**Calculated bulk modulus, Young's modulus and lattice parameter a for crystals with the zinc-blende structure**

Here we look at 10 crystals with the zinc-blende structure. Their bulk modulus, Young's modulus and lattice parameter a were calculated with PBEsol in SIESTA and are given in the table.

| crystal | bulk modulus (GPa) | Young's modulus (GPa) | a (Å) |
|---|---|---|---|
| LaAs | 48.21 | 7.66 | 6.7294 |
| GeSn | 51.59 | 76.09 | 6.1514 |
| MgSe | 48.43 | 43.16 | 5.9794 |
| InP | 66.48 | 82.91 | 5.9138 |
| HgS | 64.94 | 34.88 | 5.8897 |
| CuTe | 67.89 | 11.22 | 5.8594 |
| AlP | 84.04 | 115.55 | 5.4934 |
| GaP | 84.94 | 131.89 | 5.4720 |
| NbC | 219.93 | 173.89 | 4.8120 |
| ZnO | 142.04 | 54.96 | 4.5562 |

The highest bulk modulus belongs to NbC (219.93 GPa). The lowest bulk modulus belongs to LaAs (48.21 GPa). On the whole, the lattice parameter a goes down as the bulk modulus goes up: where the bulk modulus is higher, the lattice parameter a tends to be smaller. GeSn and MgSe go against this. Although GeSn has the higher bulk modulus of the two, 51.59 GPa against 48.43 GPa, its lattice parameter a is larger, 6.1514 Å against 5.9794 Å. The series AlP 84.04 GPa, GaP 84.94 GPa, InP 66.48 GPa swaps one element for the next one down its group, and the bulk modulus goes up at some steps and down at others.